**Band gaps for a set of crystals that contain oxygen**

The following table presents calculated values of the band gaps for 13 crystals that contain oxygen. The calculations were performed in VASP with TPSS. The calculations were performed on crystal structures that had first been relaxed with PBEsol. The mean atomic mass listed in the table is not a result of the calculations but follows directly from the chemical formula.

\begin{tabular}{lrrr}
\hline
crystal & structure & mean atomic mass (u) & band gap (eV) \\
\hline
SiO2 & P3\_221 & 20.0 & 6.1 \\
ZrSiO4 & P-6m2 & 30.6 & 5.3 \\
ZrHfO4 & Pban & 55.6 & 4.4 \\
HfTiPb2O6 & P4/mmm & 73.7 & 2.3 \\
Li6BiAsO8 & P2 & 28.3 & 2.2 \\
Zr2Pb3O7 & I4/mmm & 76.3 & 2.1 \\
Ta3SbO10 & Pm & 58.9 & 2.0 \\
Nb2O5 & P2/m & 38.0 & 1.8 \\
AgNbO3 & P4/mbm & 49.8 & 0.9 \\
W2MoO9 & Cmmm & 50.6 & 0.3 \\
Ti2GeO & Cmmm & 46.1 & 0.0 \\
Cr2MoO9 & Cmmm & 28.7 & 0.0 \\
FeHO2 & Pnma & 22.2 & 0.0 \\
\hline
\end{tabular}

A mean band gap of 3.9 eV is found for the 3 crystals that contain zirconium, compared with 1.6 eV for the rest of the table. Within this table, the band gap and the mean atomic mass show no clear relation to each other.